Quantum ESPRESSO calculations with PBE+D3(BJ) give the distance to the site's neighbours and change in volume per atom of the 9 point defects in crystals that contain iodine listed here.

```
crystal	crystal structure	defect	mean distance to neighbours (Å)	change in volume (%)
CdI2	P3m1	4.17% Se	2.72	-1.20
BeI2	Ibam	25% B	2.39	-2.09
CdHgI4	P-4m2	6.25% Te	2.77	-1.44
Bi2TeI	R-3m	12.5% Br	3.03	0.33
HgIBr	P-4m2	25% Te	2.73	-0.16
Sb2SeSI2	P2_1/m	25% Pb	3.11	2.26
SbI4	Imma	Ge-doped, cell of 30 atoms	2.96	-0.53
CuI	P3m1	5.56% Te	2.57	-0.31
BiI	C2/m	Br-doped, cell of 24 atoms	2.94	-0.74
```

The distance to the site's neighbours is largest for Sb2SeSI2 with 25% Pb, at 3.11 Å, and smallest for BeI2 with 25% B, at 2.39 Å. A larger change in volume per atom tends to go with a larger distance to the site's neighbours. Compared with CdHgI4 with 6.25% Te, CuI with 5.56% Te has a larger change in volume per atom, -0.31 % against -1.44 %, but a smaller distance to the site's neighbours, 2.57 Å against 2.77 Å. The trend also fails for HgIBr with 25% Te versus Ge-doped SbI4, where the larger change in volume per atom of HgIBr with 25% Te (-0.16 % vs. -0.53 %) is accompanied by a smaller distance to the site's neighbours (2.73 Å vs. 2.96 Å).